The table below lists the mean nearest-neighbour distance, maximum atomic spin moment and work function of 8 films that contain selenium, all of which I calculated with PBEsol in the unnamed plane-wave code.

```
crystal           crystal structure                     film  mean nearest-neighbour distance (Å)  max. spin moment of an atom (μB)  work function (eV)
V2SeO3(100)                       –   9 Å, Se at the surface                               1.9250                               1.1                5.09
Ti9Se4O14(110)                    –  12 Å, Se at the surface                               1.9566                               0.1                4.39
Ti2Nb2SeO7(100)                   –  13 Å, Se at the surface                               1.9927                               0.1                5.07
Ca3V3Se2O7(100)                   –   8 Å, Se at the surface                               1.9949                               1.1                4.77
Ba3IrSeO5(010)                    –  12 Å, Se at the surface                               2.1810                               1.1                4.04
La2Co2Se2O3(100)             I4/mmm                    4.0 Å                               2.2337                               2.0                4.39
Pr2SeO2(11-20)                P-3m1                    3.9 Å                               2.3097                               1.8                2.93
Mn2TeSe(11-20)                  R3m                    6.3 Å                               2.5059                               4.1                4.99
```

In general I found that a larger maximum atomic spin moment goes together with a larger mean nearest-neighbour distance, but not in every case. An example that breaks the pattern is V2SeO3(100) compared with Ti2Nb2SeO7(100). Its maximum atomic spin moment (1.1 μB) is larger than that of Ti2Nb2SeO7(100) (0.1 μB), and still its mean nearest-neighbour distance (1.9250 Å) is smaller than the 1.9927 Å of Ti2Nb2SeO7(100).